Computed volume per atom, maximum zone-centre phonon frequency without LO shift and minimum optical phonon frequency of crystals that contain strontium

The following table holds the volume per atom, maximum zone-centre phonon frequency without LO shift and minimum optical phonon frequency of 13 crystals that contain strontium. Each value was obtained from a SevenNet-l3i5 calculation in SevenNet.

```json
[
  {"crystal": "Sr2ZrTiO6", "structure": "Pmna", "volume per atom (Å³)": 13.378, "max. phonon at Γ, no LO shift (cm⁻¹)": 843.25, "min. optical phonon at Γ (cm⁻¹)": -229.2},
  {"crystal": "SrLiGaP2", "structure": "I-4m2", "volume per atom (Å³)": 20.167, "max. phonon at Γ, no LO shift (cm⁻¹)": 410.02, "min. optical phonon at Γ (cm⁻¹)": 50.0},
  {"crystal": "SrCaTi2O6", "structure": "Amm2", "volume per atom (Å³)": 12.180, "max. phonon at Γ, no LO shift (cm⁻¹)": 746.76, "min. optical phonon at Γ (cm⁻¹)": -27.2},
  {"crystal": "Sr3Ti2PbO9", "structure": "P4/mmm", "volume per atom (Å³)": 13.369, "max. phonon at Γ, no LO shift (cm⁻¹)": 726.74, "min. optical phonon at Γ (cm⁻¹)": -248.4},
  {"crystal": "Sr2TiBiSe6", "structure": "P4/mmm", "volume per atom (Å³)": 29.581, "max. phonon at Γ, no LO shift (cm⁻¹)": 233.45, "min. optical phonon at Γ (cm⁻¹)": -145.3},
  {"crystal": "BaSrRu2O6", "structure": "P4/mmm", "volume per atom (Å³)": 13.031, "max. phonon at Γ, no LO shift (cm⁻¹)": 531.88, "min. optical phonon at Γ (cm⁻¹)": 75.1},
  {"crystal": "SrHf2PbO6", "structure": "P4/mmm", "volume per atom (Å³)": 14.278, "max. phonon at Γ, no LO shift (cm⁻¹)": 734.24, "min. optical phonon at Γ (cm⁻¹)": -91.5},
  {"crystal": "Sr2HfRuO6", "structure": "C2/m", "volume per atom (Å³)": 13.226, "max. phonon at Γ, no LO shift (cm⁻¹)": 778.43, "min. optical phonon at Γ (cm⁻¹)": 55.4},
  {"crystal": "Sr2PdSe3", "structure": "Immm", "volume per atom (Å³)": 27.924, "max. phonon at Γ, no LO shift (cm⁻¹)": 188.92, "min. optical phonon at Γ (cm⁻¹)": -25.8},
  {"crystal": "SrRuO3", "structure": "P6_3/mmc", "volume per atom (Å³)": 12.865, "max. phonon at Γ, no LO shift (cm⁻¹)": 652.42, "min. optical phonon at Γ (cm⁻¹)": -151.6},
  {"crystal": "SrCaSn2Se6", "structure": "Fm-3m", "volume per atom (Å³)": 29.414, "max. phonon at Γ, no LO shift (cm⁻¹)": 222.63, "min. optical phonon at Γ (cm⁻¹)": -141.2},
  {"crystal": "Ba2SrO3", "structure": "P-3m1", "volume per atom (Å³)": 20.545, "max. phonon at Γ, no LO shift (cm⁻¹)": 377.93, "min. optical phonon at Γ (cm⁻¹)": 55.3},
  {"crystal": "Sr2NbGaO6", "structure": "P4/mmm", "volume per atom (Å³)": 12.983, "max. phonon at Γ, no LO shift (cm⁻¹)": 730.04, "min. optical phonon at Γ (cm⁻¹)": -89.1}
]
```

Of all crystals in the table, Sr2TiBiSe6 has the largest volume per atom, at 29.581 Å³. The smallest volume per atom belongs to SrCaTi2O6, at 12.180 Å³. Crystals with a larger volume per atom tend to have a lower maximum zone-centre phonon frequency without LO shift. Sr2ZrTiO6 and SrRuO3 form an exception. The volume per atom of Sr2ZrTiO6 (13.378 Å³) is larger than that of SrRuO3 (12.865 Å³). Even so, the maximum zone-centre phonon frequency without LO shift of Sr2ZrTiO6 (843.25 cm⁻¹) is higher than that of SrRuO3 (652.42 cm⁻¹). The tendency also fails for SrHf2PbO6 and BaSrRu2O6. The volume per atom is larger for SrHf2PbO6 (14.278 Å³) than for BaSrRu2O6 (13.031 Å³). The maximum zone-centre phonon frequency without LO shift, by contrast, is higher for SrHf2PbO6 (734.24 cm⁻¹) than for BaSrRu2O6 (531.88 cm⁻¹). Averaged over the 3 crystals that contain selenium, the volume per atom is 28.973 Å³. For the remaining crystals the mean is 14.602 Å³. A negative frequency in this table stands for an imaginary mode. The presence of an imaginary mode means that this form of the structure is not stable.